### Formation energy, density and mean nearest-neighbour distance of crystals with the cubic perovskite structure from calculation

Calculations with PET-OMAD-S in UPET supplied the formation energy, density and mean nearest-neighbour distance shown here for 7 crystals with the cubic perovskite structure. Mean atomic mass is not a calculated result but follows from the chemical formula.

```
crystal,formation energy (eV/atom),density (g/cm³),mean nearest-neighbour distance (Å),mean atomic mass (u)
KCdCl3,-1.44,3.1,2.792,51.6
RbSnBr3,-1.28,3.9,3.109,88.8
KHgCl3,-1.15,4.0,2.826,69.2
CsPbCl3,-1.54,4.2,3.041,89.3
CsHgBr3,-1.13,5.6,2.995,114.6
LaGaSe3,-0.81,6.1,2.685,89.1
YAlRh3,-0.29,8.0,2.410,84.9
```

RbSnBr3 has the largest mean nearest-neighbour distance in the table, at 3.109 Å, and YAlRh3 the smallest, at 2.410 Å. As a rule, though not always, the entries with a larger mean nearest-neighbour distance show a lower formation energy. Consider CsHgBr3 and KCdCl3. Although the mean nearest-neighbour distance of CsHgBr3 is larger (2.995 Å against 2.792 Å), its formation energy is higher: −1.13 eV/atom against −1.44 eV/atom.